The following table holds density of states near the Fermi level and Fermi velocity of 7 crystals of two elements, as computed with HSE06 in the unnamed plane-wave code. The column of mean atomic mass comes from the chemical formula alone.

\begin{tabular}{lrrrr}
\hline
crystal & structure & mean atomic mass (u) & DOS within 0.2 eV of the Fermi level (states/eV per atom) & mean Fermi velocity (×10⁵ m/s) \\
\hline
AgRu & CsCl type & 104.5 & 1.251 & 4.3 \\
Ti3In & P4/mmm & 64.6 & 0.688 & 3.9 \\
V2In & I4/mmm & 72.2 & 0.445 & 5.5 \\
PdGe & NiAs type & 89.5 & 0.321 & 10.0 \\
AgPt & WC type & 151.5 & 0.309 & 11.2 \\
PtSn & NiAs type & 156.9 & 0.306 & 11.7 \\
GaCo & CsCl type & 64.3 & 0.270 & 3.7 \\
\hline
\end{tabular}

Comparing the Fermi velocity with the density of states near the Fermi level across the table reveals no clear pattern. Among these crystals, AgRu shows the highest density of states near the Fermi level (1.251 states/eV per atom), while GaCo shows the lowest (0.270 states/eV per atom).